# Calculated densities of states near the Fermi level of crystals that contain silicon

Calculations with SCAN, carried out in VASP, provided the densities of states near the Fermi level of the 11 crystals that contain silicon given in the table. Structural relaxation was carried out with PBE before the calculations reported here. The column for the mean atomic mass contains no calculated results, since this quantity is determined by the formula. Calculations of this kind do not show whether all of these crystals can be made, and some of them exist only on paper.

```
crystal,mean atomic mass (u),DOS within 0.2 eV of the Fermi level (states/eV per atom)
LiNiSi2 (Cmcm),30.5,0.37
ZrTa3Si4 (Pmm2),93.3,0.42
MnSi (zinc blende),41.5,0.30
PdIrSi2 (Pmn2_1),88.7,0.17
CoSi2 (CdI2 type),38.4,0.52
TiVSi3Ge (C2),42.6,0.33
Si3Ge3Sn2C2 (R3m),56.4,0.11
TiTaNb2Si4 (Pmm2),65.9,0.42
CoPtSi4 (R-3m),61.1,0.19
AlMo6Si (Pm-3),78.8,0.49
Ta2Si3Ge3C2 (R3m),68.8,0.49
```

The density of states near the Fermi level is highest for CoSi2 (0.52 states/eV per atom) and lowest for Si3Ge3Sn2C2 (0.11 states/eV per atom). The density of states near the Fermi level does not follow the mean atomic mass in any clear way for these crystals. A mean density of states near the Fermi level of 0.44 states/eV per atom is obtained for the 3 crystals that contain tantalum, compared with 0.31 states/eV per atom for the rest.